We calculated the band gaps for 9 crystals of three elements using r2SCAN+D3(BJ) in VASP 6.6.1, and the results are gathered in the table. The crystal structures were relaxed beforehand with PBEsol, a different method from the one used for the values here. Unlike the other columns, the mean atomic mass comes from the formula alone and needs no calculation.

| crystal | structure | band gap (eV) | mean atomic mass (u) |
|---|---|---|---|
| GaInSb2 | Cm | 0.00 | 107.0 |
| CdSnO3 | Pnma | 1.50 | 55.8 |
| K4BeP2 | R-3m | 1.62 | 32.5 |
| GaIn3As4 | P-43m | 0.25 | 89.2 |
| Si3GeO8 | Immm | 4.71 | 23.7 |
| MgZnO2 | Cm | 2.47 | 30.4 |
| Hg2TeS | P3m1 | 0.00 | 140.2 |
| Zn5SeS4 | I-4m2 | 2.51 | 53.4 |
| Cu3AsP | Pmm2 | 0.00 | 59.3 |

The 3 crystals that contain oxygen have a mean band gap of 2.89 eV. The others average 0.73 eV. The mean atomic mass mostly runs against the band gap. Crystals whose band gap is larger generally show a lower mean atomic mass. There are exceptions, GaIn3As4 among them. Its band gap (0.25 eV) is larger than that of Cu3AsP (0.00 eV), while its mean atomic mass (89.2 u) is higher than that of Cu3AsP (59.3 u).